Calculated lattice parameter c and electron–phonon coupling constant for 6 crystals of space group Imma are given in the table. The calculations used r2SCAN as implemented in the unnamed plane-wave code.

| crystal | c (Å) | electron–phonon coupling λ |
|---|---|---|
| LaIn2 | 9.24 | 0.6 |
| TiMoN | 8.00 | 0.7 |
| VMoN | 7.81 | 0.5 |
| TaAlCu | 6.93 | 0.3 |
| AlCuMo | 6.78 | 0.3 |
| AlCuW | 6.76 | 0.2 |

As a rule, though not without exceptions, a larger electron–phonon coupling constant goes together with a larger lattice parameter c in this table. This does not hold for TiMoN and LaIn2. Although the electron–phonon coupling constant of TiMoN is larger (0.7 compared with 0.6), its lattice parameter c is smaller (8.00 Å compared with 9.24 Å). A mean electron–phonon coupling constant of 0.3 is found for the 3 crystals that contain copper, compared with 0.6 for the remainder.